## Minimum direct gaps of crystals of three elements

Below are 10 crystals of three elements. Their minimum direct gaps come from calculations with MGGAC in VASP 6.6.1. The crystal structures were relaxed with HSE06 before these calculations. The column with the mean atomic mass needs no calculation. The formula is enough to find it.

```
crystal,minimum direct gap (eV),mean atomic mass (u)
ScAlN2 (P4/mmm),1.424,25
Li3NbO4 (I-43m),4.770,22
Li3BiO4 (I-43m),2.272,37
Ga2TeSe2 (P1),2.354,85
BaSrO2 (P-3m1),3.400,64
GaCuS2 (I-42d),1.651,49
LaCuO2 (R-3m),2.824,59
Ca2PbO4 (I4/mmm),2.955,50
BaAgP (P6_3/mmc),1.127,92
AlCuO2 (P6_3/mmc),2.782,31
```

Looking at the mean atomic mass and the minimum direct gap together, we find no clear relation between them. Li3NbO4 has the largest minimum direct gap in the table, at 4.770 eV. BaAgP has the smallest minimum direct gap, at 1.127 eV. The mean minimum direct gap is 3.167 eV for the 6 crystals that contain oxygen. It is 1.639 eV for the other crystals.